**Volume per atom, density of states near the Fermi level, degree of spin polarisation near the Fermi level and net spin moment per atom across a set of crystals of space group C2/m**

Here we look at 11 crystals of space group C2/m. For each one, the table gives the volume per atom, density of states near the Fermi level, degree of spin polarisation near the Fermi level and net spin moment per atom, calculated with PBEsol using the unnamed code.

| crystal | volume per atom (Å³) | DOS within 0.2 eV of the Fermi level (states/eV per atom) | degree of spin polarisation (%) | net moment per atom (μB) |
|---|---|---|---|---|
| Ti3CrN4 | 9.0 | 0.4 | 30.8 | 0.131 |
| Li2VGaO4 | 8.8 | 0.3 | 100.0 | 0.250 |
| Mn2NiS4 | 13.3 | 0.7 | 7.2 | 0.279 |
| CoCu4 | 11.1 | 0.7 | 54.1 | 0.283 |
| Ni7Pd | 11.0 | 1.6 | 79.1 | 0.602 |
| Cr2NiS4 | 14.5 | 0.5 | 45.1 | 0.609 |
| CoAu2Rh | 14.7 | 1.2 | 60.3 | 0.620 |
| Cr2GaAuO4 | 11.5 | 0.2 | 15.6 | 0.711 |
| Co4Pd3 | 12.4 | 0.9 | 68.9 | 1.150 |
| Cr3Te4 | 23.0 | 0.4 | 34.8 | 1.384 |
| FePt | 13.4 | 0.8 | 39.9 | 1.594 |

- The net spin moment per atom and the volume per atom tend to go together here. In most cases, a crystal whose net spin moment per atom is larger also has a volume per atom that is larger, although there can be exceptions.
- Co4Pd3 does not follow this pattern. Its net spin moment per atom of 1.150 μB is larger than the 0.609 μB of Cr2NiS4, yet its volume per atom, 12.4 Å³, is smaller than that of Cr2NiS4 (14.5 Å³).
- The crystal with the largest net spin moment per atom is FePt (1.594 μB), and the one with the smallest net spin moment per atom is Ti3CrN4 (0.131 μB).